The table lists the density and mean nearest-neighbour distance of 16 crystals that contain zirconium, calculated with r2SCAN in GPAW. Of the quantities in the table, the mean atomic mass alone is fixed by the formula and is not a calculated result.

\begin{tabular}{lrrr}
\hline
crystal & density (g/cm³) & mean atomic mass (u) & mean nearest-neighbour distance (Å) \\
\hline
ZrTiO4 (F-43m) & 2.063 & 33.85 & 1.83 \\
ZrHfGe2O8 (P2) & 6.164 & 45.25 & 1.91 \\
ZrSiC2 (P3m1) & 4.462 & 35.83 & 1.95 \\
ZrTiO4 (P2\_1) & 5.257 & 33.85 & 1.99 \\
KLaZrHfO6 (I-4) & 6.571 & 54.37 & 2.19 \\
ZrC (zinc blende) & 5.235 & 51.62 & 2.20 \\
ZrWC2 (Pmm2) & 10.489 & 74.77 & 2.22 \\
ZrTa3C4 (Pmmm) & 12.281 & 85.26 & 2.24 \\
ZrHfCo4Ge4 (Cmmm) & 9.222 & 79.60 & 2.42 \\
ZrVSi4 (P2) & 4.810 & 42.42 & 2.54 \\
ZrHfCo4 (F-43m) & 10.537 & 84.24 & 2.55 \\
ZrTi2MoGe4 (C2/m) & 6.697 & 71.68 & 2.59 \\
ZrTi9Ge6 (Amm2) & 6.075 & 59.86 & 2.60 \\
ZrTiSe4 (Imma) & 5.126 & 75.83 & 2.60 \\
ZrHfW2Mo2 (Imm2) & 12.581 & 138.22 & 2.83 \\
ZrAg (P4/nmm) & 8.270 & 99.55 & 2.91 \\
\hline
\end{tabular}

Mean atomic mass and mean nearest-neighbour distance are positively correlated in this set: crystals whose mean atomic mass is higher mostly have a larger mean nearest-neighbour distance. This does not apply to every pair. ZrTa3C4 has a higher mean atomic mass than ZrTi9Ge6 (85.26 u and 59.86 u) and nevertheless a smaller mean nearest-neighbour distance (2.24 Å and 2.60 Å). The largest mean nearest-neighbour distance in the table belongs to ZrAg (2.91 Å), the smallest mean nearest-neighbour distance to ZrTiO4 (F-43m) (1.83 Å).